Listed are 10 films that contain titanium and their work function, density of states near the Fermi level and mean nearest-neighbour distance. The calculations used PBEsol and were carried out in Quantum ESPRESSO 7.5.

| crystal | crystal structure | film | work function (eV) | DOS within 0.2 eV of the Fermi level (states/eV per atom) | mean nearest-neighbour distance (Å) |
|---|---|---|---|---|---|
| TiTaSiGe(11-20) | – | 7 Å, Ge at the surface | 4.60 | 0.8 | 2.4968 |
| TiWAsP(010) | Imm2 | 8.3 Å | 4.57 | 0.6 | 2.4369 |
| Ti2Co2NiSi4(11-20) | P3m1 | 5.6 Å | 4.51 | 0.7 | 2.2957 |
| HfTiCu2Ge2(100) | I4mm | 3.7 Å | 4.22 | 0.9 | 2.5214 |
| TiMoN(110) | Imma | 4.5 Å | 3.70 | 1.0 | 1.9520 |
| Hf2TiC3(001) | Immm | 4.8 Å | 3.59 | 0.4 | 2.1880 |
| Ti4Si3C(001) | – | 10 Å, C at the surface | 3.23 | 0.7 | 2.3098 |
| ZrTi4N5(001) | Immm | 22.7 Å | 3.05 | 0.4 | 2.0784 |
| Ti3CN2(001) | I4/mmm | 6.4 Å | 2.97 | 0.3 | 2.0668 |
| TiO(010) | C2/m | 6.2 Å | 2.87 | 0.4 | 1.9953 |

Where the work function is larger, the mean nearest-neighbour distance is mostly larger too. TiMoN(110) and ZrTi4N5(001) go against this. Although TiMoN(110) has the larger work function of the two (3.70 eV and 3.05 eV), its mean nearest-neighbour distance of 1.9520 Å is smaller than the 2.0784 Å of ZrTi4N5(001). Likewise, TiWAsP(010) has a larger work function than HfTiCu2Ge2(100) (4.57 eV against 4.22 eV), while its mean nearest-neighbour distance is smaller (2.4369 Å against 2.5214 Å). Taken as a group, the 3 crystals that contain nitrogen have a mean work function of 3.24 eV. The remaining crystals have a mean of 3.94 eV. TiTaSiGe(11-20) has the largest work function in the table, 4.60 eV. The smallest work function belongs to TiO(010), at 2.87 eV.